**Point defects in crystals that contain indium: defect formation energy, density of states near the Fermi level and maximum shift of a host atom**

Here we look at 8 point defects in crystals that contain indium. Their defect formation energy, density of states near the Fermi level and maximum shift of a host atom were calculated in the unnamed plane-wave code with PBEsol, and the table below shows the results.

| crystal | crystal structure | defect | defect formation energy (eV) | DOS within 0.4 eV of the Fermi level (states/eV per atom) | max. shift of a host atom (Å) |
|---|---|---|---|---|---|
| In4CuAg | I422 | Ag-on-Cu antisite, cell of 24 atoms | -0.195 | 0.36 | 0.070 |
| In2Ag3Au3 | Pmm2 | Ag-on-Au antisite (next to 6 Ag and 6 Au), cell of 32 atoms | -0.034 | 0.29 | 0.021 |
| Li4InAg2Bi | R3m | Li-on-Ag antisite (next to 1 Bi, 3 In and 10 Li), cell of 32 atoms | 0.035 | 0.26 | 0.060 |
| In4SbAs2P | Cmmm | P interstitial, cell of 33 atoms | 0.689 | 0.41 | 0.475 |
| In3Cu8Sn | R3m | In vacancy (next to 12 Cu and 4 In), cell of 35 atoms | 0.727 | 0.30 | 0.838 |
| InAu3BiSb | P2_1/m | Sb vacancy, cell of 23 atoms | 0.796 | 0.43 | 1.085 |
| Ca3InO | Pm-3m | In vacancy, cell of 34 atoms | 1.685 | 0.47 | 0.076 |
| In3Cu8Ag | R3m | In vacancy (next to 3 Ag, 12 Cu and 1 In), cell of 35 atoms | 1.879 | 0.36 | 0.527 |

- Of all the crystals here, the In vacancy in In3Cu8Ag has the highest defect formation energy (1.879 eV), while the Ag-on-Cu antisite in In4CuAg has the lowest (-0.195 eV).
- On the whole, the maximum shift of a host atom rises along with the defect formation energy: where the defect formation energy is higher, the maximum shift of a host atom is usually larger too.
- Not every pair follows the trend. Compare the In vacancy in Ca3InO and the In vacancy in In3Cu8Sn: the defect formation energy is 1.685 eV for the In vacancy in Ca3InO and 0.727 eV for the In vacancy in In3Cu8Sn, while the maximum shift of a host atom is 0.076 Å and 0.838 Å, so here the maximum shift of a host atom is smaller for the crystal whose defect formation energy is higher.

The defect energies are for neutral defects, with atoms exchanged with the pure elements.